### Band gap and effective hole mass across crystals of four elements

The band gap and effective hole mass in this table come from rSCAN calculations in VASP and cover 6 crystals of four elements. Structure relaxation was done earlier with PBEsol, and I kept those structures here. The mean atomic mass needs no calculation and follows directly from each formula. Whether these crystals can all be made is outside what the calculations show, and a few of them exist only on paper.

| crystal | band gap (eV) | mean atomic mass (u) | hole mass (mₑ) |
|---|---|---|---|
| Sr3NbAlO7 (I4mm) | 0.440 | 41 | 1.3 |
| MgZn2Cd2Te5 (Imm2) | 1.639 | 102 | 0.3 |
| Ge2SnTe2Se (P3m1) | 0.441 | 100 | 0.1 |
| Al2GaAsP2 (P3m1) | 1.508 | 43 | 0.2 |
| Zr2HfSiO8 (Pmmm) | 2.215 | 43 | 2.5 |
| Ca12SiGe3O4 (Pmm2) | 0.323 | 40 | 0.1 |

As a rule, the larger the band gap, the higher the mean atomic mass, although the trend is not strict. One case against the trend: for Zr2HfSiO8 the band gap is 2.215 eV and the mean atomic mass is 43 u, for Ge2SnTe2Se the band gap is 0.441 eV and the mean atomic mass is 100 u. The larger band gap here comes with the lower mean atomic mass.